### Mean nearest-neighbour distance, band gap, formation energy and density for a set of crystals of space group P3m1 that contain tin

The table below gives calculated values of the mean nearest-neighbour distance, band gap, formation energy and density for 6 crystals of space group P3m1 that contain tin. All calculations used revTPSS as implemented in VASP.

```
crystal    mean nearest-neighbour distance (Å)  band gap (eV)  formation energy (eV/atom)  density (g/cm³)
Mg4SiSnO8                                1.873            3.0                     −2.4647              3.9
Si3SnC4                                  1.905            0.8                      0.0318              4.5
Si5Sn                                    2.387            0.0                      0.1122              3.2
SiSn                                     2.600            0.4                      0.1592              4.5
GeSnSeS                                  2.650            0.0                     −0.3067              5.2
SnPbSeS                                  2.895            0.0                     −0.4534              6.6
```

Although their mean nearest-neighbour distances are almost equal, 1.873 Å for Mg4SiSnO8 and 1.905 Å for Si3SnC4, the band gaps differ markedly: 3.0 eV against 0.8 eV. A larger mean nearest-neighbour distance mostly goes together with a smaller band gap. For SiSn and Si5Sn, the trend does not hold: the mean nearest-neighbour distance is 2.600 Å for SiSn and 2.387 Å for Si5Sn, whereas the band gap is 0.4 eV and 0.0 eV, respectively, so the band gap of SiSn is larger.